**A worked example: band gap, density and lattice parameter a in crystals with the rock-salt structure**

Each row of the table is one of 7 crystals with the rock-salt structure, and the columns give the band gap, density and lattice parameter a. These values were obtained by calculation with PBEsol in ABINIT.

| crystal | band gap (eV) | density (g/cm³) | a (Å) |
|---|---|---|---|
| SiC | 0.000 | 4.1 | 4.03 |
| CaO | 3.549 | 3.4 | 4.76 |
| CaS | 2.160 | 2.7 | 5.63 |
| CuCl | 0.400 | 5.2 | 5.01 |
| GaN | 0.543 | 7.4 | 4.22 |
| CaSe | 1.879 | 3.9 | 5.87 |
| TaC | 0.000 | 14.6 | 4.44 |

A crystal with a larger band gap will, more often than not, have a lower density. Not every pair follows this rule. GaN has a larger band gap than SiC (0.543 eV against 0.000 eV), yet its density is higher: 7.4 g/cm³ against 4.1 g/cm³.

Calculations with PBEsol usually underestimate band gaps compared with measurements.